The table below lists the work function and density of states near the Fermi level of 7 films that contain boron, all calculated with LDA in VASP. Before these calculations, each structure was relaxed with another method, r2SCAN.

| crystal | crystal structure | film | work function (eV) | DOS within 0.2 eV of the Fermi level (states/eV per atom) |
|---|---|---|---|---|
| ZrBeB(11-20) | P-6m2 | 8.5 Å | 3.97 | 0.49 |
| ZrB2(11-20) | P6/mmm | 7.9 Å | 4.18 | 0.45 |
| LuNi2B2C(100) | I4/mmm | 6.9 Å | 4.55 | 0.52 |
| NbB2(10-11) | P6/mmm | 16.6 Å | 4.70 | 0.28 |
| AlB2(10-11) | P6/mmm | 6.1 Å | 4.72 | 0.29 |
| VB2(10-11) | P6/mmm | 7.8 Å | 4.95 | 0.39 |
| MoB2(11-20) | P6/mmm | 4.5 Å | 5.48 | 0.59 |

Of all the crystals in the table, MoB2(11-20) has the largest work function, at 5.48 eV, and ZrBeB(11-20) has the smallest, at 3.97 eV. There is no evident pattern connecting the work function with the density of states near the Fermi level among these crystals.